For 20 films that contain tellurium, the electron affinity, minimum direct gap and surface energy below were calculated with PBEsol using GPAW 26.7.0.

```
crystal           crystal structure    film  electron affinity (eV)  minimum direct gap (eV)  surface energy (J/m²)
TeO2(001)                  P4_12_12   5.6 Å                    4.88                    1.248                   0.97
GaCuTe2(110)                  I-42d   6.4 Å                    4.72                    0.537                   0.38
Hg2TeSe(110)                 Pmc2_1   7.8 Å                    4.46                    0.639                   0.15
AgAuTe(100)                    Cmcm   8.8 Å                    4.33                    0.557                   0.09
Cd5TeSe2S2(100)                Imm2   8.6 Å                    4.25                    1.482                   0.33
Te8Se(100)                       C2  14.8 Å                    4.22                    0.505                   0.21
BiSbTe2S(010)                    Cm   8.4 Å                    4.18                    0.592                   0.38
Ge2TeSe(11-20)                  R3m   8.2 Å                    4.16                    0.695                   0.33
Sb4Te3S3(010)                    Cm   8.2 Å                    4.11                    1.005                   0.26
Cd3Te2Se(100)                 I-4m2   9.0 Å                    4.06                    1.274                   0.28
BiSb3Te6(010)                    Cm   4.3 Å                    4.06                    0.735                   0.23
GeSn2Te2S(11-20)               P3m1   8.4 Å                    4.05                    0.751                   0.29
ZnCdTeSe(11-20)                 R3m   6.4 Å                    3.87                    1.557                   0.36
GaCuTeSe(010)                    Cc   4.1 Å                    3.82                    1.619                   0.35
Mg3HgTe3S(11-20)               P3m1   8.9 Å                    3.77                    1.737                   0.26
BaAl2Te4(100)                  I422   8.5 Å                    3.45                    2.048                   0.22
SnPbTe2(110)                 P4/mmm   6.4 Å                    3.43                    0.717                   0.18
Zn2CdTe3(100)                 I-4m2   4.4 Å                    3.26                    2.041                   0.26
MgTe(11-20)                wurtzite   6.8 Å                    3.13                    2.717                   0.36
NaSbTeSe(11-20)                 R3m   4.2 Å                    2.96                    1.776                   0.23
```

Across these crystals, electron affinity and surface energy vary without a clear connection. TeO2(001) has the highest surface energy in the table (0.97 J/m²), AgAuTe(100) the lowest surface energy (0.09 J/m²).